We calculate the Debye temperature, bulk modulus and density of 19 crystals of space group P4/mmm with WC, running SIESTA, and collect the results in this table. The mean atomic mass column needs only the formula of each crystal, not a calculation.

| crystal | elastic Debye temperature (K) | bulk modulus (GPa) | mean atomic mass (u) | density (g/cm³) |
|---|---|---|---|---|
| Mg3BN3 | 660.1 | 119 | 18.0 | 2.74 |
| ZrTaC2 | 650.4 | 292 | 74.0 | 10.41 |
| CaFeO2 | 617.3 | 123 | 32.0 | 4.63 |
| CaCuO2 | 575.7 | 136 | 33.9 | 4.84 |
| ZrHfN2 | 575.7 | 280 | 74.4 | 10.58 |
| TiAl | 557.6 | 120 | 37.4 | 3.90 |
| Mg4SiGe | 508.5 | 58 | 33.0 | 2.54 |
| Sr2ZrPbO6 | 468.8 | 141 | 57.0 | 6.41 |
| Ba2ZrPbO6 | 450.4 | 138 | 66.9 | 7.25 |
| TiGa | 449.9 | 124 | 58.8 | 6.39 |
| LiPSe2 | 377.4 | 70 | 49.0 | 4.47 |
| TiIn | 356.9 | 107 | 81.3 | 7.22 |
| Cd3BN3 | 317.5 | 121 | 55.7 | 6.94 |
| MgPd | 305.7 | 103 | 65.4 | 6.92 |
| Cd2Rh | 284.7 | 107 | 109.2 | 8.86 |
| Y2ZnRh | 266.2 | 89 | 86.5 | 7.01 |
| Pb2SeS | 214.3 | 56 | 131.4 | 7.88 |
| LaSn2Pb | 196.3 | 60 | 145.9 | 8.70 |
| LaSnPb2 | 174.0 | 57 | 168.0 | 9.70 |

The bulk modulus ranges from 56 GPa for Pb2SeS to 292 GPa for ZrTaC2. The Debye temperature and the bulk modulus tend to rise together: a higher Debye temperature usually comes with a higher bulk modulus. Compare Mg3BN3 with Sr2ZrPbO6: Mg3BN3 has a higher Debye temperature (660.1 K against 468.8 K), and still its bulk modulus is lower (119 GPa against 141 GPa).